**Crystals that contain zinc compared by elastic constant C33, transverse speed of sound, mean nearest-neighbour distance and band gap**

The table lists the elastic constant C33, transverse speed of sound, mean nearest-neighbour distance and band gap of 8 crystals that contain zinc, calculated with PBEsol in Quantum ESPRESSO.

| crystal | C33 (GPa) | transverse speed of sound (km/s) | mean nearest-neighbour distance (Å) | band gap (eV) |
|---|---|---|---|---|
| SrZn5 (P6/mmm) | 151 | 2.44 | 2.6905 | 0.000 |
| MgZnTe2 (P-4m2) | 60 | 1.85 | 2.6791 | 1.538 |
| ZnHgTeSe (R3m) | 89 | 1.54 | 2.6081 | 0.000 |
| BaZnAsF (P4/nmm) | 74 | 1.82 | 2.5943 | 0.215 |
| ZnGeN2 (R-3m) | 422 | 3.74 | 2.0763 | 0.758 |
| ScZnInO4 (R3m) | 224 | 3.12 | 2.0251 | 1.833 |
| ZnGeN2 (I-42d) | 257 | 4.00 | 1.9067 | 1.606 |
| ZnGeO3 (R-3) | 264 | 3.00 | 1.9033 | 2.393 |

The transverse speed of sound ranges from 1.54 km/s for ZnHgTeSe to 4.00 km/s for ZnGeN2 (I-42d). Crystals with a higher transverse speed of sound mostly have a higher elastic constant C33 as well. The tendency does not hold for MgZnTe2 and ZnHgTeSe. Although MgZnTe2 has the higher transverse speed of sound of the two (1.85 km/s, 1.54 km/s), its elastic constant C33 of 60 GPa is lower than the 89 GPa of ZnHgTeSe. Averaged over the 3 crystals that contain germanium, the transverse speed of sound is 3.58 km/s, against 2.15 km/s for the rest.